### Computed gap between filled and empty levels, defect formation energy and maximum shift of a host atom of point defects in crystals that contain arsenic

The gap between filled and empty levels, defect formation energy and maximum shift of a host atom of 6 point defects in crystals that contain arsenic were determined by PBE+D3(BJ) calculations in GPAW and are presented below.

```
crystal    crystal structure                                                                     defect  gap between filled and empty levels (eV)  defect formation energy (eV)  max. shift of a host atom (Å)
As2Se3                  C2/m                                 Se vacancy (site 2 of 3), cell of 29 atoms                                      0.31                         1.168                           0.49
AlGaInAs3               P3m1                                        Al-on-Ga antisite, cell of 24 atoms                                      0.34                        −0.224                           0.02
AlGa2AsP2               P3m1                 Al-on-Ga antisite (next to 3 As and 1 P), cell of 24 atoms                                      1.37                        −0.266                           0.02
As2S3                   C2/m                                 As vacancy (3-fold site), cell of 29 atoms                                      0.00                         2.173                           0.26
Al2AsP                 P-4m2                                         P-on-As antisite, cell of 32 atoms                                      1.25                        −0.355                           0.06
TiAsCl                  P3m1  Li interstitial, +1% biaxial strain in the (0001) plane, cell of 28 atoms                                      0.00                        −1.347                           0.10
```

A larger maximum shift of a host atom is, for the most part, accompanied by a smaller gap between filled and empty levels. A counterexample is given by the Se vacancy in As2Se3 and the Li interstitial in TiAsCl. With a maximum shift of a host atom of 0.49 Å, the Se vacancy in As2Se3 exceeds the Li interstitial in TiAsCl (0.10 Å) in this respect, but its gap between filled and empty levels, 0.31 eV, is larger than the 0.00 eV found for the Li interstitial in TiAsCl. Only neutral defects are treated, and the energies are referenced to the pure elements as the source and sink of exchanged atoms.